Below are 10 crystals of space group P2_1/c with their density, volume per atom and band gap. The values come from calculations with r2SCAN, run in VASP. The mean atomic mass is fixed by the formula. It is not an output of the calculations.

```
crystal  density (g/cm³)  volume per atom (Å³)  mean atomic mass (u)  band gap (eV)
Pt2SiGe             12.9                  15.8                   123           0.00
Pt5Te4              12.6                  21.8                   165           0.00
Pt5S4               12.1                  16.9                   123           0.00
RhBi2               11.6                  24.8                   174           0.00
Pd7Se2              10.5                  15.9                   100           0.00
BiSbO4               7.4                  14.7                    66           2.01
BiAsO4               7.1                  13.5                    58           3.89
Na3YF6               3.2                  13.9                    27           7.59
Na3ScF6              3.0                  12.8                    23           7.93
NaBO2                2.2                  12.7                    16           4.86
```

The mean band gap is 6.79 eV for the 3 crystals that contain sodium and 0.84 eV for the rest. A larger band gap goes with a lower mean atomic mass in most cases here. Na3YF6 and NaBO2 go against this. The band gap of Na3YF6 is larger, 7.59 eV against 4.86 eV. Yet its mean atomic mass is higher, 27 u against 16 u.